Density of states near the Fermi level, change in volume per atom and distance to the site's neighbours for a set of point defects in crystals that contain niobium

For 14 point defects in crystals that contain niobium, the density of states near the Fermi level, change in volume per atom and distance to the site's neighbours were calculated with HSE06 using the unnamed plane-wave code, and the results are collected in the table below.

```
crystal	crystal structure	defect	DOS within 0.4 eV of the Fermi level (states/eV per atom)	change in volume (%)	mean distance to neighbours (Å)
Nb4N5	I4/m	20% P	0.35	11.3	2.3916
NbB2	P6/mmm	6.25% Al	0.27	4.7	1.9870
Ta4Nb4CN3	P3m1	Sb-doped, cell of 48 atoms	0.34	1.2	2.7130
NbAlRu2	Heusler	Sn-doped, cell of 32 atoms	0.22	1.0	2.7026
Nb5Si3	P6_3/mcm	As-doped, cell of 32 atoms	0.41	0.2	2.8212
NbN	WC type	Pd-doped, cell of 36 atoms	0.10	0.2	2.3769
Nb3Si	Pm-3n	As-doped, cell of 32 atoms	0.83	0.2	2.8628
Nb3Au2	I4/mmm	Ag-doped, cell of 25 atoms	0.50	0.0	3.0313
Sr3NbAl2O9	P-3m1	16.7% La	0.24	-0.1	2.7106
NbC	rock salt	N-doped, cell of 54 atoms	0.29	-0.1	2.2793
Nb3Ru	P4/mmm	Ti-doped, cell of 32 atoms	0.48	-0.3	2.7792
NbS	NiAs type	W-doped, cell of 48 atoms	0.51	-0.4	2.4816
Nb4O5	P4_2/nmc	10% N	0.24	-0.4	2.1163
Nb	bcc	Zn-doped, cell of 32 atoms	1.09	-0.6	2.8272
```

The highest density of states near the Fermi level in the table belongs to Zn-doped Nb, at 1.09 states/eV per atom, while the lowest is that of Pd-doped NbN, at 0.10 states/eV per atom. The distance to the site's neighbours and the density of states near the Fermi level tend to increase together: crystals with a larger distance to the site's neighbours mostly show a higher density of states near the Fermi level.

The tendency does not hold for Sn-doped NbAlRu2 and N-doped NbC. The distance to the site's neighbours is 2.7026 Å for Sn-doped NbAlRu2 and 2.2793 Å for N-doped NbC, but the density of states near the Fermi level of Sn-doped NbAlRu2, 0.22 states/eV per atom, is lower than the 0.29 states/eV per atom of N-doped NbC. A further exception is found for Sb-doped Ta4Nb4CN3 and W-doped NbS. Although Sb-doped Ta4Nb4CN3 has the larger distance to the site's neighbours (2.7130 Å against 2.4816 Å), its density of states near the Fermi level of 0.34 states/eV per atom is lower than that of W-doped NbS, which is 0.51 states/eV per atom. A similar distance to the site's neighbours, 2.8212 Å for As-doped Nb5Si3 and 2.8628 Å for As-doped Nb3Si, does not imply a similar density of states near the Fermi level: the values are 0.41 states/eV per atom and 0.83 states/eV per atom.